Crystals of space group Pmmm: Young's modulus, mean nearest-neighbour distance, transverse speed of sound and band gap

The table below lists the Young's modulus, mean nearest-neighbour distance, transverse speed of sound and band gap of 7 crystals of space group Pmmm, as calculated with r2SCAN in VASP.

```
crystal    Young's modulus (GPa)  mean nearest-neighbour distance (Å)  transverse speed of sound (km/s)  band gap (eV)
Zr2CN                      433.0                                 2.30                             5.114           0.00
AgPtW3Mo3                  293.1                                 2.80                             2.707           0.00
VPdPt                      263.8                                 2.68                             2.706           0.00
Ta3AgPtW3                  208.4                                 2.78                             2.096           0.00
NiCuO2                     108.4                                 1.88                             2.492           0.00
Pb4TeSe2S                   72.8                                 3.05                             1.901           0.42
Pb4Te2SeS                   69.2                                 3.14                             1.878           0.36
```

The Young's modulus and the transverse speed of sound tend to increase together: where the Young's modulus is higher, the transverse speed of sound is mostly higher too. One departure from this pattern concerns Ta3AgPtW3 and NiCuO2. The Young's modulus of Ta3AgPtW3 is higher (208.4 GPa against 108.4 GPa), while its transverse speed of sound is lower (2.096 km/s against 2.492 km/s). The Young's modulus ranges from 69.2 GPa for Pb4Te2SeS to 433.0 GPa for Zr2CN.